**Computed band gaps, crystals of space group C2**

The table below lists the band gaps of 14 crystals of space group C2, which we calculate with HSE06 in VASP 6.6.1. The crystal structures used here are relaxed beforehand with PBEsol. The mean atomic mass needs no calculation, since the formula fixes it.

```
crystal      band gap (eV)  mean atomic mass (u)
Ti2SiO6               5.33                    24
HfSi4GeO12            6.52                    31
CsAlSiO4              6.38                    36
AlInS2O               1.26                    44
Sr3Cu2PbO6            0.00                    58
Ge3SnSe8              2.23                    81
Sc2GeTe2Se2           0.80                    82
Mg2Cd2Te3Se           2.30                    92
In2Cu2Te3S            0.97                    96
GaSbTe2Se             0.00                   105
In2Ag2Te3S            1.03                   108
Ta4AsP3               0.00                   111
In2Au2Te3S            0.65                   130
BiSbTe2Se             0.33                   133
```

In most cases, a higher mean atomic mass goes together with a smaller band gap. The tendency does not hold for In2Ag2Te3S and Sr3Cu2PbO6. With 108 u against 58 u, In2Ag2Te3S has the higher mean atomic mass, yet its band gap (1.03 eV) is larger than that of Sr3Cu2PbO6 (0.00 eV). A mean band gap of 6.08 eV holds for the 3 crystals that contain silicon, against 0.87 eV for the remaining ones. The steps down the group in In2Cu2Te3S 0.97 eV, In2Ag2Te3S 1.03 eV, In2Au2Te3S 0.65 eV do not move the band gap in one direction throughout.